## Table of degree of spin polarisation near the Fermi level, mean nearest-neighbour distance, maximum zone-centre phonon frequency without LO shift and minimum optical phonon frequency for crystals with the Heusler structure

The table lists the degree of spin polarisation near the Fermi level, mean nearest-neighbour distance, maximum zone-centre phonon frequency without LO shift and minimum optical phonon frequency of 9 crystals with the Heusler structure. All values were calculated with PBEsol in VASP.

```
crystal  degree of spin polarisation (%)  mean nearest-neighbour distance (Å)  max. phonon at Γ, no LO shift (cm⁻¹)  min. optical phonon at Γ (cm⁻¹)
MnFe2Si                             98.0                               2.3909                                   353                              252
FeCoPd2                             87.1                               2.5747                                   197                              140
TaCo2Sn                             64.5                               2.6317                                   202                              116
Co2NiSn                             64.1                               2.5311                                   249                              162
Co2NiGe                             56.5                               2.4205                                   270                              174
TiAl2Ru                             55.4                               2.6484                                   346                              146
CoNi2Si                             52.9                               2.3878                                   299                              186
GaCoRe2                             47.4                               2.5747                                   245                              144
FeOs2Sn                             23.9                               2.6788                                   216                              137
```

As a rule here, the mean nearest-neighbour distance is smaller in crystals whose minimum optical phonon frequency is higher. Compare TiAl2Ru with FeCoPd2. With 146 cm⁻¹ against 140 cm⁻¹, TiAl2Ru has the higher minimum optical phonon frequency. Its mean nearest-neighbour distance, however, is larger, at 2.6484 Å against 2.5747 Å. At one end of the mean nearest-neighbour distance column stands FeOs2Sn with 2.6788 Å. At the other end stands CoNi2Si with 2.3878 Å.